## A table of effective hole mass, energy above the bulk and electron affinity for sheets that contain tin

For 6 sheets that contain tin we list here the effective hole mass, energy above the bulk and electron affinity, which were obtained from calculations with rev-vdW-DF2, carried out in VASP.

| crystal | form | hole mass (mₑ) | energy above the bulk (J/m²) | electron affinity (eV) |
|---|---|---|---|---|
| ZrSnF6 | 2 layers | 2.30 | 0.470 | 2.419 |
| MgSnO2 | single layer | 1.61 | 0.421 | 3.375 |
| SnBiSbTe4 | single layer | 0.18 | 0.344 | 4.476 |
| SnSe2 | 2 layers | 0.33 | 0.305 | 5.564 |
| SnS2 | 3 layers | 1.96 | 0.295 | 5.471 |
| Sn3Se2S4 | 2 layers | 0.37 | 0.292 | 5.508 |

Comparing the electron affinity with the energy above the bulk, one finds that a larger electron affinity goes with a lower energy above the bulk in most of the table. Compare SnSe2 and SnS2. Although the electron affinity of SnSe2 is larger (5.564 eV against 5.471 eV), its energy above the bulk (0.305 J/m²) is higher than the 0.295 J/m² of SnS2. Among these crystals the energy above the bulk is highest for ZrSnF6, at 0.470 J/m², and lowest for Sn3Se2S4, at 0.292 J/m².